Band gap and surface energy of films with (100) faces that contain sulfur

The band gap and surface energy tabulated here were calculated for 9 films with (100) faces that contain sulfur. The calculations used PBEsol and were run in the unnamed plane-wave code.

| crystal | crystal structure | film | band gap (eV) | surface energy (J/m²) |
|---|---|---|---|---|
| Bi2SO2(100) | Pnnm | 3.8 Å | 1.6 | 0.408 |
| Lu4S5O(100) | C2 | 9.8 Å | 2.4 | 0.689 |
| BeAg2SnS4(100) | I-4 | 8.4 Å | 1.2 | 0.755 |
| Pd4S(100) | P-42_1c | 7.7 Å | 0.0 | 1.567 |
| Sc2SeS2(100) | I-4m2 | 7.6 Å | 0.4 | 0.482 |
| MgCdHg3S5(100) | Imm2 | 4.1 Å | 1.5 | 0.288 |
| Zn5Te2S3(100) | C2 | 8.9 Å | 1.3 | 0.744 |
| Cu2GeTeS2(100) | Imm2 | 5.9 Å | 0.0 | 0.410 |
| Cu2GeS3(100) | Imm2 | 5.6 Å | 0.0 | 0.479 |

In this table the band gap and the surface energy vary without any obvious connection to one another.